**Notes on crystals of space group P4/mmm: minimum direct gaps**

Below you find the minimum direct gaps for 12 crystals of space group P4/mmm. The numbers are calculated values. We used HSEsol in the unnamed plane-wave code. The geometry of each crystal was relaxed earlier, using PBEsol. Unlike the other columns, the mean atomic mass depends only on the formula.

```
crystal     mean atomic mass (u)  minimum direct gap (eV)
Ca2ZrTiO6                     32                     3.55
LaYAl2O6                      38                     4.96
Sr2ZrTiO6                     41                     3.67
Sr2TiSnO6                     44                     3.85
La2ScAlO6                     45                     4.28
Sr2HfTiO6                     50                     3.61
Ba2InPO6                      52                     2.83
Ba2AlSbO6                     52                     2.27
BaTi2PbO6                     54                     3.11
Mg5ZnSe6                      55                     1.79
Ba2SrSn3O9                    57                     3.25
ZrTiPb2O6                     65                     2.83
```

In most cases a higher mean atomic mass goes with a smaller minimum direct gap. Compare La2ScAlO6 with Ca2ZrTiO6. The mean atomic mass is 45 u for La2ScAlO6 and 32 u for Ca2ZrTiO6. By the tendency, you would expect the opposite of what we find: the minimum direct gap of La2ScAlO6 is larger, 4.28 eV against 3.55 eV. Compare Ba2SrSn3O9 with Ba2AlSbO6 as well. For Ba2SrSn3O9, the mean atomic mass is higher: 57 u against 52 u. The minimum direct gap of Ba2SrSn3O9 is larger all the same, with 3.25 eV against 2.27 eV. LaYAl2O6 has the largest minimum direct gap in the table, at 4.96 eV. Mg5ZnSe6 has the smallest minimum direct gap, at 1.79 eV.